A table of volume per atom and density for crystals of space group F-43m

For this table we took 9 crystals of space group F-43m and ran PBE+U calculations in Quantum ESPRESSO to get their volume per atom and density.

| crystal | volume per atom (Å³) | density (g/cm³) |
|---|---|---|
| MgZnRh4O8 | 11.5 | 6.5 |
| KLaHfTiO6 | 13.2 | 6.3 |
| SrTiSnPbO6 | 13.2 | 7.0 |
| BaSrHfTiO6 | 13.6 | 6.7 |
| BaSrZrTiO6 | 13.7 | 5.6 |
| TiSiO4 | 21.1 | 1.8 |
| SnSiO4 | 22.8 | 2.6 |
| HfSiO4 | 23.5 | 3.2 |
| ZrSiO4 | 23.7 | 2.1 |

Crystals whose density was higher usually had a volume per atom that was smaller, with some exceptions. One exception was HfSiO4 against TiSiO4. HfSiO4 had the higher density (3.2 g/cm³ against 1.8 g/cm³), yet its volume per atom was larger, 23.5 Å³ against 21.1 Å³.

Although HfSiO4 had the larger volume per atom, it was the denser of the two. Its atoms weighed 45.1 u on average, while those of TiSiO4 weighed 23.3 u, and that accounted for the difference. The largest volume per atom in the table belonged to ZrSiO4 (23.7 Å³), and the smallest volume per atom belonged to MgZnRh4O8 (11.5 Å³).